A comparison of maximum shift of a host atom, outward shift of the neighbours and defect formation energy across potassium vacancies in crystals that contain fluorine

This table summarises the maximum shift of a host atom, outward shift of the neighbours and defect formation energy of 6 potassium vacancies in crystals that contain fluorine. The values are not measured but were calculated with SevenNet-0+D3(BJ) in SevenNet.

| crystal | crystal structure | defect | max. shift of a host atom (Å) | mean outward shift of neighbours (Å) | defect formation energy (eV) |
|---|---|---|---|---|---|
| CsKF2 | P4/mmm | K vacancy, cell of 31 atoms | 0.32 | 0.3 | 3.8 |
| K2AlF5 | P4/mmm | K vacancy, cell of 31 atoms | 0.19 | 0.1 | 5.2 |
| K2NaAlF6 | Fm-3m | K vacancy, cell of 39 atoms | 0.10 | 0.1 | 5.3 |
| K4PtGeF12 | P-3m1 | K vacancy (site 2 of 2), cell of 35 atoms | 0.19 | 0.0 | 5.6 |
| KMgF3 | cubic perovskite | K vacancy, cell of 39 atoms | 0.06 | 0.1 | 5.8 |
| K2GeF6 | P-3m1 | K vacancy, cell of 26 atoms | 0.16 | 0.0 | 5.9 |

The defect formation energy ranges from 3.8 eV for the K vacancy in CsKF2 to 5.9 eV for the K vacancy in K2GeF6. The table shows a broad inverse tendency: where the defect formation energy is higher, the outward shift of the neighbours is usually smaller. The K vacancy in KMgF3 departs from this tendency. Its defect formation energy is higher than that of the K vacancy in K4PtGeF12 (5.8 eV against 5.6 eV), yet its outward shift of the neighbours is larger (0.1 Å against 0.0 Å).